Computed minimum direct gaps of crystals that contain zirconium

This table gives computed minimum direct gaps for 18 crystals that contain zirconium. The calculations used r2SCAN as implemented in GPAW 26.7.0. Structural relaxation preceded these calculations and used PBE+D3(BJ). The mean atomic mass follows from the composition. It is not an output of the calculations.

| crystal | structure | minimum direct gap (eV) | mean atomic mass (u) |
|---|---|---|---|
| ZrTeSe | R3m | 0.83 | 99.3 |
| ZrHf2Se5S | P3m1 | 1.19 | 97.2 |
| ZrHf3Se4S4 | P3m1 | 0.95 | 89.2 |
| ZrSnSe4 | P-3m1 | 1.19 | 87.6 |
| ZrSe2 | CdI2 type | 1.23 | 83.1 |
| ZrHfSe2S2 | Cm | 0.76 | 82.0 |
| ZrSnSe3S | P3m1 | 1.20 | 79.8 |
| Zr2Se3S | P3m1 | 1.20 | 75.2 |
| ZrHf3S8 | P2/m | 1.07 | 73.6 |
| ZrSnSe2S2 | P-3m1 | 1.33 | 72.0 |
| ZrHf2S6 | R-3 | 1.77 | 71.2 |
| ZrSeS | R3m | 1.26 | 67.4 |
| ZrSeS | P3m1 | 1.51 | 67.4 |
| ZrHfS4 | P2/m | 1.20 | 66.3 |
| ZrSnSeS3 | P3m1 | 1.56 | 64.2 |
| Zr2SeS3 | P3m1 | 1.32 | 59.6 |
| ZrS2 | CdI2 type | 1.71 | 51.8 |
| ZrO2 | CdI2 type | 4.89 | 41.1 |

We observe an inverse trend between the mean atomic mass and the minimum direct gap. Exceptions may occur. Compare ZrHf2S6 with Zr2SeS3. The mean atomic mass is higher for ZrHf2S6 (71.2 u against 59.6 u). The minimum direct gap is larger for ZrHf2S6 (1.77 eV against 1.32 eV).